# Values of formation energy and effective hole mass for a set of crystals of space group Cmcm

Here we have 6 crystals of space group Cmcm. For each one the table gives the formation energy and effective hole mass. These are calculated values, from PBE runs in VASP.

| crystal | formation energy (eV/atom) | hole mass (mₑ) |
|---|---|---|
| Y3TaO7 | -3.436 | 1.75 |
| LaY2NbO7 | -3.384 | 1.96 |
| CsNaCl2 | -1.891 | 1.61 |
| SrCdTeO | -1.287 | 0.16 |
| SrCuBiSe3 | -0.850 | 1.32 |
| YIn2N3 | -0.415 | 0.68 |

The formation energy and the effective hole mass tend to move in opposite directions in this table. A crystal with a higher formation energy will most often have a smaller effective hole mass. A few may break the pattern. The trend does not hold for every pair. Compare LaY2NbO7 with Y3TaO7. The formation energy of LaY2NbO7 is -3.384 eV/atom, that of Y3TaO7 is -3.436 eV/atom. But the effective hole mass of LaY2NbO7 is larger, at 1.96 mₑ against 1.75 mₑ. Start with the extremes. LaY2NbO7 has the largest effective hole mass in the table, at 1.96 mₑ. SrCdTeO has the smallest, at 0.16 mₑ.